Below are the density of states near the Fermi level, volume per atom and formation energy for 12 crystals of two elements. All values are my own calculations, done with PBE in GPAW.

| crystal | DOS within 0.2 eV of the Fermi level (states/eV per atom) | volume per atom (Å³) | formation energy (eV/atom) |
|---|---|---|---|
| NbRu (CsCl type) | 1.59 | 15.937 | -0.170 |
| RuMo (R-3m) | 1.06 | 14.786 | 0.127 |
| ScPd5 (F-43m) | 0.83 | 16.756 | -0.412 |
| TaCu (R-3m) | 0.76 | 15.750 | 0.263 |
| NaTl (CsCl type) | 0.54 | 28.459 | -0.106 |
| YGa5 (P6/mmm) | 0.52 | 20.311 | -0.177 |
| GeSn (P2) | 0.45 | 23.758 | 0.162 |
| IrSn (NiAs type) | 0.40 | 19.814 | -0.206 |
| VMn (CsCl type) | 0.37 | 11.918 | -0.301 |
| In3Pd2 (P-3m1) | 0.31 | 20.618 | -0.470 |
| HfSe2 (fluorite) | 0.29 | 23.547 | -0.943 |
| TaN (P-62m) | 0.10 | 11.538 | -1.156 |

As a rule in this table, a higher formation energy goes together with a higher density of states near the Fermi level. GeSn and ScPd5 go against this. GeSn has the higher formation energy of the two, 0.162 eV/atom compared with -0.412 eV/atom, but its density of states near the Fermi level, 0.45 states/eV per atom, is lower than the 0.83 states/eV per atom of ScPd5.

I see the same break in the pattern for TaCu compared with NbRu. TaCu has a higher formation energy, 0.263 eV/atom to -0.170 eV/atom, while its density of states near the Fermi level (0.76 states/eV per atom) is lower than that of NbRu (1.59 states/eV per atom). NbRu has the highest density of states near the Fermi level in the table, 1.59 states/eV per atom, and TaN has the lowest density of states near the Fermi level, 0.10 states/eV per atom. Volumes from PBE tend to be a little larger than measured ones, which makes the densities a little too low.